Estimated Vickers hardness and volume per atom of crystals that contain aluminium

For 6 crystals that contain aluminium, estimated Vickers hardness and volume per atom were calculated with MACE-MPA-0, using MACE 0.3.16.

```
crystal      structure  estimated Vickers hardness (GPa)  volume per atom (Å³)
Al2Ga3InN6        P3m1                             13.71                 11.98
Al2InN3           P3m1                             13.14                 12.23
AlGa3In4N8         P-4                              9.55                 13.54
Al2Ga4As5P          P1                              5.31                 23.19
AlIn5As2P4          Cm                              4.22                 26.45
Al2In3As3P2        R3m                              4.03                 25.79
```

Crystals with a larger volume per atom mostly have a lower estimated Vickers hardness. An exception: AlIn5As2P4 has a larger volume per atom than Al2In3As3P2 (26.45 Å³ against 25.79 Å³), while its estimated Vickers hardness is higher (4.22 GPa against 4.03 GPa). Mean volume per atom: 25.14 Å³ for the 3 crystals that contain phosphorus, 12.58 Å³ for the rest.